Ionisation energy and minimum direct gap for a set of films that contain phosphorus

The table below lists the ionisation energy and minimum direct gap of 14 films that contain phosphorus, as calculated with HSE06@PBE in GPAW. The structures on which these results rest had been relaxed with PBE beforehand.

```
crystal,crystal structure,film,ionisation energy (eV),minimum direct gap (eV)
Ga3As2P(010),Imm2,12.0 Å,5.366,1.8
AlGa2P3(11-20),P3m1,3.9 Å,6.223,2.9
Al2SbP(11-20),R3m,8.3 Å,5.434,1.9
AlGa3AsP3(010),Cm,9.8 Å,5.752,2.1
Al4SbAsP2(010),Cm,4.1 Å,6.085,2.8
AlGa2As2P(100),Imm2,8.0 Å,5.618,2.0
GaInAsP(010),Cm,8.2 Å,5.556,1.9
ZnSiP2(110),I-42d,17.2 Å,6.025,1.8
In2SbP(110),–,"9 Å, P at the surface",5.147,0.8
ZnP2O6(001),C2/c,9.5 Å,8.680,4.3
GaAlP2(11-20),P3m1,7.8 Å,6.152,2.7
AgP2(001),P2_1/c,18.1 Å,5.508,0.9
Ga4As3P(010),Cm,6.0 Å,5.485,1.3
Li3PS4(100),I-42m,8.4 Å,6.474,3.0
```

Of the crystals in the table, ZnP2O6(001) has the highest ionisation energy, at 8.680 eV, and In2SbP(110) the lowest, at 5.147 eV. A larger minimum direct gap is generally accompanied by a higher ionisation energy in this table. Consider, as a counterexample, Ga3As2P(010) and AgP2(001). The minimum direct gap is 1.8 eV for Ga3As2P(010) and 0.9 eV for AgP2(001), whereas the ionisation energy is 5.366 eV and 5.508 eV, so the ionisation energy of Ga3As2P(010) is lower despite its larger minimum direct gap. A further exception should be recorded. Of Al2SbP(11-20) and ZnSiP2(110), it is Al2SbP(11-20) that has the larger minimum direct gap (1.9 eV, compared with 1.8 eV for ZnSiP2(110)). Nevertheless, its ionisation energy is lower, with 5.434 eV for Al2SbP(11-20) and 6.025 eV for ZnSiP2(110).